## Calculated effective hole mass and band gap for sheets that contain selenium

Using GPAW, the effective hole mass and band gap of the 10 sheets that contain selenium collected in this table were computed with GLLB-SC. Before these calculations, the structures had been relaxed with r2SCAN+D3(BJ).

\begin{tabular}{lrrr}
\hline
crystal & form & hole mass (mₑ) & band gap (eV) \\
\hline
GaSe & 4 layers & 3.16 & 2.119 \\
Ga2TeSe & 3 layers & 0.22 & 1.278 \\
ZrSeS & single layer & 0.27 & 1.742 \\
W2MoSeS5 & 2 layers & 1.06 & 1.685 \\
AlSe & 2 layers & 1.31 & 2.768 \\
MoSe2 & 2 layers & 1.40 & 1.791 \\
Sn3Se2S4 & 2 layers & 0.40 & 1.802 \\
InSe & 2 layers & 3.07 & 1.969 \\
SnSeS & single layer & 0.53 & 1.868 \\
Ga4Se3S & 2 layers & 2.98 & 2.773 \\
\hline
\end{tabular}

There is a general tendency for the band gap to be larger where the effective hole mass is larger. Compared with Ga4Se3S, GaSe has a larger effective hole mass (3.16 mₑ vs. 2.98 mₑ) and still a smaller band gap (2.119 eV vs. 2.773 eV), contrary to the trend.